For 9 elemental crystals, mean nearest-neighbour distance and Fermi velocity were calculated with vdW-DF2 in SIESTA, and the table gives the results.

```
crystal  structure  mean nearest-neighbour distance (Å)  mean Fermi velocity (×10⁵ m/s)
Sr             bcc                                4.047                            3.64
W              bcc                                2.804                            7.68
Li             hcp                                3.022                            7.58
Ta             bcc                                2.915                            5.61
Na             bcc                                3.585                           11.52
Mg             bcc                                3.087                           11.75
Sc             hcp                                3.238                            2.21
Mg             hcp                                3.179                           10.35
Li             fcc                                3.003                            7.87
```

Knowing the Fermi velocity of a crystal here says little about its mean nearest-neighbour distance. At the ends of the Fermi velocity range stand Sc, with 2.21 ×10⁵ m/s, and Mg (bcc), with 11.75 ×10⁵ m/s.